Here are 8 crystals that contain boron, with their effective hole masses as calculated with LDA using CP2K. Structural relaxation was done beforehand, with PBEsol. Unlike the other columns, the mean atomic mass needs no calculation, since the formula alone fixes it.

| crystal | mean atomic mass (u) | hole mass (mₑ) |
|---|---|---|
| Al2GaB2P5 (R3m) | 30.02 | 0.3 |
| B2PN (Cm) | 16.65 | 0.5 |
| BN (zinc blende) | 12.41 | 0.5 |
| Al2GaBN4 (P3m1) | 23.82 | 0.7 |
| Al2GaB2N5 (R3m) | 21.53 | 0.7 |
| AlBN2 (R3m) | 16.45 | 0.9 |
| YGa4BN6 (P3m1) | 38.55 | 1.1 |
| ScAlB2N4 (P1) | 18.70 | 1.2 |

ScAlB2N4 tops the list for effective hole mass with 1.2 mₑ, while Al2GaB2P5 comes last with 0.3 mₑ. In this table, effective hole mass and mean atomic mass show no clear relation to each other.